GPAW 26.7.0 calculations with RPBE gave the electron affinity, minimum direct gap and ionisation energy of the 6 sheets that contain selenium in the table. The calculations use structures relaxed previously with PBE+D3(BJ).

```
crystal      form  electron affinity (eV)  minimum direct gap (eV)  ionisation energy (eV)
MoTeSe   4 layers                    4.33                     1.28                    4.75
WSe2     2 layers                    3.54                     1.62                    4.84
WSeS     4 layers                    4.23                     1.72                    5.10
Bi2Se3   2 layers                    4.93                     0.56                    5.47
HfSeS    2 layers                    4.92                     1.62                    5.63
SnSe2    2 layers                    5.13                     1.01                    5.87
```

WSeS has the largest minimum direct gap in the table (1.72 eV), and Bi2Se3 has the smallest minimum direct gap (0.56 eV). A larger minimum direct gap generally goes with a smaller electron affinity here, though not in every case. An exception: WSeS has a larger minimum direct gap than WSe2 (1.72 eV against 1.62 eV), yet its electron affinity is larger (4.23 eV against 3.54 eV).